Results for point defects in crystals that contain cobalt: maximum atomic spin moment and density of states near the Fermi level

This page gives calculated maximum atomic spin moment and density of states near the Fermi level for 6 point defects in crystals that contain cobalt. The calculations were done in the unnamed code at the r2SCAN level. The structures used here come from an earlier relaxation with LDA.

\begin{tabular}{lrrrr}
\hline
crystal & crystal structure & defect & max. spin moment of an atom (μB) & DOS within 0.4 eV of the Fermi level (states/eV per atom) \\
\hline
CoNiCu2 & P4mm & Ir-doped, −3.6\% biaxial strain in the (001) plane, cell of 36 atoms & 1.938 & 0.7 \\
Co3Pd & Pmm2 & In-doped, cell of 32 atoms & 2.006 & 0.7 \\
CoO & R-3m & O interstitial, cell of 29 atoms & 2.397 & 0.5 \\
Fe3CoB2 & Fmm2 & 16.7\% Mn, +1.6\% biaxial strain in the (010) plane & 2.402 & 0.6 \\
FeCoNi & Imm2 & Fe vacancy, cell of 26 atoms & 2.891 & 0.8 \\
Fe3CoNi8 & P2/m & Ni vacancy (site 5 of 5), cell of 23 atoms & 3.061 & 0.6 \\
\hline
\end{tabular}

The density of states near the Fermi level ranges from 0.5 states/eV per atom for the O interstitial in CoO up to 0.8 states/eV per atom for the Fe vacancy in FeCoNi. The maximum atomic spin moment and the density of states near the Fermi level show no obvious trend against each other in this set.